# Results for crystals of space group I-42m that contain oxygen: lattice parameter c, formation energy and band gap

Listed are 8 crystals of space group I-42m that contain oxygen with their lattice parameter c, formation energy and band gap, as calculated by optB88-vdW in SIESTA 5.4.2.

```json
[
  {"crystal": "ScTi2CuO6", "c (Å)": 7.708, "formation energy (eV/atom)": -2.9244, "band gap (eV)": 0.83},
  {"crystal": "ScTi2AgO6", "c (Å)": 7.854, "formation energy (eV/atom)": -2.9599, "band gap (eV)": 1.54},
  {"crystal": "ScTi2AuO6", "c (Å)": 7.894, "formation energy (eV/atom)": -2.7995, "band gap (eV)": 0.70},
  {"crystal": "SrCaRu2O6", "c (Å)": 8.025, "formation energy (eV/atom)": -2.1867, "band gap (eV)": 0.00},
  {"crystal": "CaRu2PbO6", "c (Å)": 8.059, "formation energy (eV/atom)": -1.7109, "band gap (eV)": 0.00},
  {"crystal": "BaCaRu2O6", "c (Å)": 8.076, "formation energy (eV/atom)": -2.1517, "band gap (eV)": 0.00},
  {"crystal": "Hf3TiO8", "c (Å)": 10.472, "formation energy (eV/atom)": -3.7512, "band gap (eV)": 3.32},
  {"crystal": "HfTi3O8", "c (Å)": 10.479, "formation energy (eV/atom)": -3.4767, "band gap (eV)": 2.47}
]
```

A clear connection between the lattice parameter c and the band gap is not apparent in these data.